A table of mean nearest-neighbour distance, band gap, surface energy and ionisation energy for films that contain germanium

This table gathers mean nearest-neighbour distance, band gap, surface energy and ionisation energy for 10 films that contain germanium. All of them came from HSE06 calculations run in the unnamed plane-wave code.

```
crystal            crystal structure    film  mean nearest-neighbour distance (Å)  band gap (eV)  surface energy (J/m²)  ionisation energy (eV)
MgGeO3(10-11)                    R-3   8.2 Å                                1.844           4.17                    1.7                   6.997
CdGeN2(010)                   Pna2_1  13.7 Å                                1.925           2.14                    1.6                   6.346
ZnGeO3(001)                     Pnma  10.0 Å                                1.894           3.15                    1.2                   8.066
Ca2Ge3O8(110)                   C2/m  10.3 Å                                1.870           4.83                    0.9                   7.686
SrCoGe2O6(001)                  C2/c   7.9 Å                                1.828           3.99                    0.8                   6.612
K2Ge2Pb2O7(10-10)                P-3  10.0 Å                                1.951           3.62                    0.6                   5.447
MgAg2GeTe4(100)                I-42m   9.5 Å                                2.631           0.90                    0.5                   5.661
In2GeTe(110)                   I-42d   9.0 Å                                2.694           1.30                    0.4                   4.925
SrGeF6(001)                    Fm-3m  12.6 Å                                1.867           8.17                    0.3                  10.428
Ag2GeTeS2(100)                  Imm2   6.2 Å                                2.350           1.52                    0.3                   5.802
```

Broadly, the crystals with the larger mean nearest-neighbour distances were those with the lower ionisation energies. A counterexample came from ZnGeO3(001) and SrCoGe2O6(001): with 1.894 Å the mean nearest-neighbour distance of ZnGeO3(001) was larger than the 1.828 Å of SrCoGe2O6(001), but its ionisation energy of 8.066 eV was higher than 6.612 eV.